The table lists 10 point defects in crystals that contain silicon with their distance to the site's neighbours and maximum gap near the Fermi level. All values were calculated with PBEsol in VASP.

| crystal | crystal structure | defect | mean distance to neighbours (Å) | max. gap near the Fermi level (eV) |
|---|---|---|---|---|
| CaSiO3 | P-1 | B-doped, cell of 30 atoms | 1.473 | 4.396 |
| SiO2 | C2 | N-doped, cell of 24 atoms | 1.704 | 4.078 |
| Si3C5 | P-43m | Ge-doped, cell of 64 atoms | 1.920 | 0.623 |
| Ge2SiN4 | R3m | Sb-doped, cell of 28 atoms | 1.993 | 1.703 |
| CdSi2SnO7 | C2 | In-doped, cell of 33 atoms | 2.030 | 2.373 |
| TiSiC2 | P6_3mc | 12.5% Sb | 2.085 | 1.079 |
| HfSiO4 | Cmmm | Sb-doped, cell of 24 atoms | 2.101 | 0.793 |
| SiGe2Sn3N8 | C2/m | Sb-doped, cell of 28 atoms | 2.105 | 0.954 |
| OsSi | R3 | 6.25% Ir, +1% biaxial strain in the (111) plane | 2.428 | 0.367 |
| Si5Ge | Imm2 | 10% As | 2.430 | 0.368 |

- The maximum gap near the Fermi level ranges from 0.367 eV for OsSi with 6.25% Ir to 4.396 eV for B-doped CaSiO3.
- As a rule, the distance to the site's neighbours is smaller where the maximum gap near the Fermi level is larger. The rule does not always hold.
- Among the departures from this tendency is TiSiC2 with 12.5% Sb. Its maximum gap near the Fermi level of 1.079 eV exceeds the 0.623 eV of Ge-doped Si3C5, whereas its distance to the site's neighbours (2.085 Å) is larger than the 1.920 Å found for Ge-doped Si3C5.
- The mean maximum gap near the Fermi level is 2.910 eV for the 4 crystals that contain oxygen, and 0.849 eV for the rest.